Calculations with PBE in VASP give the work function and surface energy of 11 films with (100) faces, collected in the table.

| crystal | crystal structure | film | work function (eV) | surface energy (J/m²) |
|---|---|---|---|---|
| Ga3SbS4(100) | I4/mmm | 8.2 Å | 4.3 | 0.14 |
| LaIrSi3(100) | I4mm | 8.6 Å | 4.0 | 1.22 |
| LaAl3Ag(100) | I4mm | 13.1 Å | 3.9 | 1.09 |
| ZrHfCN(100) | Pmn2_1 | 6.4 Å | 3.6 | 2.65 |
| Rb3PtO2(100) | P4_2/mnm | 6.5 Å | 2.1 | 0.35 |
| CoNiGe2(100) | Pmn2_1 | 3.4 Å | 4.5 | 1.25 |
| NiPtGe(100) | I-4m2 | 5.8 Å | 4.8 | 1.22 |
| Ga3Co(100) | P4_2/mnm | 9.4 Å | 4.4 | 1.43 |
| Al2NiPt(100) | Pmn2_1 | 6.2 Å | 4.7 | 1.59 |
| Ni3Sb(100) | Pmmn | 6.4 Å | 4.6 | 1.16 |
| Sc3GaIn2N6(100) | C2/m | 4.8 Å | 4.0 | 1.83 |

The work function and the surface energy show no clear relation in this table. With 2.65 J/m², ZrHfCN(100) shows the highest surface energy. Ga3SbS4(100) shows the lowest, with 0.14 J/m².